**Maximum zone-centre phonon frequency without LO shift, longitudinal speed of sound and formation energy of crystals that contain selenium**

Calculations with PET-OMat-S+D3(BJ) in UPET were carried out for 6 crystals that contain selenium, and the resulting maximum zone-centre phonon frequency without LO shift, longitudinal speed of sound and formation energy are tabulated below.

| crystal | max. phonon at Γ, no LO shift (cm⁻¹) | longitudinal speed of sound (km/s) | formation energy (eV/atom) |
|---|---|---|---|
| Hg2SeS (Pmc2_1) | 254 | 3.0 | −0.17 |
| ZnCd2Te2Se (P3m1) | 211 | 3.4 | −0.42 |
| BaSe3 (P4/mbm) | 174 | 3.6 | −1.03 |
| Mg4Te2SeS (P-42m) | 310 | 4.3 | −1.06 |
| LaAgSe2 (P2_12_12_1) | 213 | 3.4 | −1.26 |
| Mg5TeSeS3 (Imm2) | 377 | 5.0 | −1.28 |

The formation energy ranges from −1.28 eV/atom for Mg5TeSeS3 to −0.17 eV/atom for Hg2SeS. A tendency is seen for the longitudinal speed of sound to be lower in crystals whose formation energy is higher.

An exception is BaSe3: its formation energy is higher than that of LaAgSe2 (−1.03 eV/atom against −1.26 eV/atom), yet its longitudinal speed of sound is higher (3.6 km/s against 3.4 km/s). For LaAgSe2 and Mg5TeSeS3, the formation energy is almost the same (−1.26 eV/atom, −1.28 eV/atom), whereas the longitudinal speed of sound is clearly different (3.4 km/s, 5.0 km/s).